## Calculated formation energy, density, basal-plane lattice thermal conductivity at 300 K and maximum zone-centre phonon frequency without LO shift of crystals that contain cadmium

The table below gives the formation energy, density, basal-plane lattice thermal conductivity at 300 K and maximum zone-centre phonon frequency without LO shift of 10 crystals that contain cadmium. All values were calculated with PBEsol in VASP.

```
crystal	structure	formation energy (eV/atom)	density (g/cm³)	basal-plane lattice thermal conductivity at 300 K (W/(m K))	max. phonon at Γ, no LO shift (cm⁻¹)
LiCdPS4	I-4	-0.6333	2.881	1.5	544.0
MgCdC2O6	R-3	-1.7883	4.139	6.1	1421.6
Al2CdSe4	I-4	-0.7714	4.522	4.4	371.4
CdP2O6	P-31m	-1.9739	5.109	22.7	879.1
Ga2CdSe4	I-4	-0.5868	5.330	4.2	253.4
In2CdSe4	I-4	-0.5349	5.531	3.1	213.8
Cd2TeSe	P-4m2	-0.4550	5.749	4.7	169.1
CdAg2SiTe4	I-42m	-0.1168	5.888	1.4	344.0
SrCd2As2	P-3m1	-0.6192	6.125	3.1	169.5
CdGeO3	R-3	-1.5481	6.784	8.3	671.1
```

In most cases, the crystals with a higher basal-plane lattice thermal conductivity at 300 K are those with a lower formation energy. The tendency does not hold for Cd2TeSe and LiCdPS4. With 4.7 W/(m K) against 1.5 W/(m K), Cd2TeSe has the higher basal-plane lattice thermal conductivity at 300 K, but with -0.4550 eV/atom against -0.6333 eV/atom, its formation energy is higher. The basal-plane lattice thermal conductivity at 300 K ranges from 1.4 W/(m K) for CdAg2SiTe4 to 22.7 W/(m K) for CdP2O6. Along Al2CdSe4 4.4 W/(m K), Ga2CdSe4 4.2 W/(m K), In2CdSe4 3.1 W/(m K), where only one element moves down its group, the basal-plane lattice thermal conductivity at 300 K falls step by step. Averaged over the 3 crystals that contain oxygen, the basal-plane lattice thermal conductivity at 300 K is 12.4 W/(m K). The remaining crystals give a mean of 3.2 W/(m K).